Below are maximum atomic spin moment, gap between filled and empty levels and distance to the site's neighbours for 11 point defects in crystals that contain oxygen. Every value is a calculated result. The calculations used PBEsol and were run in VASP 6.6.1.

| crystal | crystal structure | defect | max. spin moment of an atom (μB) | gap between filled and empty levels (eV) | mean distance to neighbours (Å) |
|---|---|---|---|---|---|
| Nb2O5 | Pbam | N-doped, cell of 28 atoms | 0.46 | 0.815 | 1.9554 |
| BaTi2PbO6 | I4mm | Cu-doped, cell of 40 atoms | 0.52 | 0.784 | 2.4242 |
| Mg2SiSnO6 | R3 | Au-doped, cell of 40 atoms | 0.50 | 0.402 | 2.2768 |
| LiVO3 | R-3 | 12.5% Pb | 0.56 | 0.324 | 2.3798 |
| MoO3 | – | 25% Ta, sheet | 0.53 | 0.223 | 1.9451 |
| LiNbO3 | R-3 | Pb-doped, cell of 40 atoms | 0.32 | 0.101 | 2.4187 |
| LiAlO2 | R-3m | Pb-doped, −0.75% biaxial strain in the (0001) plane, cell of 28 atoms | 0.28 | 0.090 | 2.1966 |
| MgZn2O3 | P3m1 | Cu-doped, cell of 24 atoms | 0.56 | 0.000 | 1.9835 |
| MgZnO2 | R-3m | Ag-doped, cell of 28 atoms | 0.33 | 0.000 | 2.2704 |
| BaZrB2O6 | R-3 | In-doped, cell of 40 atoms | 0.06 | 0.000 | 2.1450 |
| VOF | R-3m | Pb-doped, cell of 24 atoms | 1.87 | 0.000 | 2.4752 |

In this table, the gap between filled and empty levels and the maximum atomic spin moment show no clear relation.